I calculated the distance to the site's neighbours, maximum gap near the Fermi level and change in volume per atom of 12 point defects in crystals that contain gallium with HSE06 in the unnamed plane-wave code, and the results are in the table below.

```
crystal      crystal structure                      defect  mean distance to neighbours (Å)  max. gap near the Fermi level (eV)  change in volume (%)
AgGaS2                   I-42d  Pb-doped, cell of 64 atoms                            2.640                                 0.7                  1.63
LaGaSe2O                Pca2_1  Ge-doped, cell of 40 atoms                            2.515                                 1.0                  0.15
GaCuTe2                  I-42d  Cd-doped, cell of 40 atoms                            2.790                                 1.3                  0.66
Ga3B4P7                  I-4m2                    12.5% Al                            2.300                                 1.1                  4.29
Ga2In5As5P2                R3m  Cd-doped, cell of 56 atoms                            2.575                                 0.6                 -0.05
ZnGa2S4                  P-42m  As-doped, cell of 28 atoms                            2.424                                 1.5                  1.56
GaCuSe2                  I-42d   O-doped, cell of 40 atoms                            2.327                                 1.3                 -1.76
Al4Ga2As3P3               P3m1  Mg-doped, cell of 48 atoms                            2.491                                 1.9                  0.68
Ga2S3                       Cc  Sb-doped, cell of 40 atoms                            2.603                                 1.2                  2.13
GaN                  rock salt                    12.5% Co                            2.057                                 1.5                 -2.23
TaGaO4                    P2/c                     12.5% S                            2.407                                 3.0                 11.02
GaInCuAgTe4                I-4                    12.5% Hg                            2.800                                 1.0                  0.42
```

In this table, the change in volume per atom and the maximum gap near the Fermi level are not related in any clear way. The smallest change in volume per atom belongs to GaN with 12.5% Co, at -2.23 %. The largest belongs to TaGaO4 with 12.5% S, at 11.02 %.